Notes on Fermi velocity and mean nearest-neighbour distance in crystals that contain copper

Calculated Fermi velocity and mean nearest-neighbour distance for 8 crystals that contain copper (PW91, VASP).

| crystal | structure | mean Fermi velocity (×10⁵ m/s) | mean nearest-neighbour distance (Å) |
|---|---|---|---|
| AlCu3 | Fm-3m | 11.7 | 2.538 |
| Li2Cu | R3m | 8.3 | 2.659 |
| ZrAlCu2 | Heusler | 7.0 | 2.708 |
| BeNiCu2 | P4/mmm | 6.5 | 2.434 |
| CaCuO2 | P4/mmm | 6.5 | 2.083 |
| Al2CuRu | P4/mmm | 6.5 | 2.589 |
| CuMo | R-3m | 5.7 | 2.676 |
| AlCu2Ru | Heusler | 3.8 | 2.571 |

Plotted against the Fermi velocity, the mean nearest-neighbour distance would show no clear pattern for these entries. The largest mean nearest-neighbour distance in the table is that of ZrAlCu2 (2.708 Å), the smallest that of CaCuO2 (2.083 Å).